Band gap, electron affinity and mean nearest-neighbour distance, calculated with r2SCAN in VASP, for 12 films that contain gallium. Values are below.

```
crystal          crystal structure    film  band gap (eV)  electron affinity (eV)  mean nearest-neighbour distance (Å)
GaSb(110)              zinc blende  13.0 Å           0.64                     4.0                               2.6451
GaTlSe2(100)                I4/mcm   4.0 Å           1.15                     4.7                               2.6387
GaIn2SbAs2(010)               Imm2  12.9 Å           0.83                     3.9                               2.5573
AlGa2SbAs2(100)              I-4m2   6.2 Å           0.22                     4.8                               2.4877
GaAs(110)              zinc blende  10.0 Å           1.06                     4.1                               2.4378
GaAlAs2(11-20)                 R3m   6.1 Å           0.60                     4.9                               2.4376
GaAgSe2(110)                 I-42d   8.4 Å           1.79                     4.1                               2.4257
Ga2In3P5(100)                   C2   9.0 Å           1.34                     3.4                               2.4225
GaP(110)               zinc blende  11.5 Å           1.39                     4.2                               2.3367
GaAgO2(11-20)                 R-3m   6.0 Å           1.21                     4.3                               1.9326
AlGaInN3(100)                 P2_1   9.8 Å           1.71                     3.8                               1.9054
Ga2O3(100)                    C2/m   6.0 Å           2.86                     4.5                               1.8666
```

As mean nearest-neighbour distance goes up, band gap mostly goes down. A few rows do not fit. GaTlSe2(100) and GaAlAs2(11-20) go against this. Mean nearest-neighbour distance: 2.6387 Å for GaTlSe2(100), 2.4376 Å for GaAlAs2(11-20). Band gap: 1.15 eV for GaTlSe2(100), 0.60 eV for GaAlAs2(11-20). So GaTlSe2(100) has the larger mean nearest-neighbour distance but the larger band gap. Another exception: GaAgSe2(110) against GaAgO2(11-20). The mean nearest-neighbour distance of GaAgSe2(110) is larger, 2.4257 Å against 1.9326 Å. Its band gap is still larger, 1.79 eV against 1.21 eV.